The table below lists 7 single layers that contain oxygen with their work function, net spin moment per atom and mean nearest-neighbour distance. All of these values come from PBE calculations run in SIESTA.

| crystal | work function (eV) | net moment per atom (μB) | mean nearest-neighbour distance (Å) |
|---|---|---|---|
| TiVO4 | 6.288 | 0.17 | 1.955 |
| FeCuO4 | 7.946 | 0.46 | 1.860 |
| FeClO | 6.444 | 1.59 | 2.122 |
| FeCoO4 | 7.515 | 0.50 | 1.883 |
| FeNiO4 | 7.355 | 0.33 | 1.881 |
| CrFeO4 | 7.024 | 0.74 | 1.902 |
| FeRhO4 | 7.161 | 0.39 | 1.915 |

Knowing the net spin moment per atom of a crystal here doesn't let you guess its mean nearest-neighbour distance. There is no clear pattern between them. Of all the crystals here, FeClO has the largest net spin moment per atom, at 1.59 μB, and TiVO4 has the smallest, at 0.17 μB.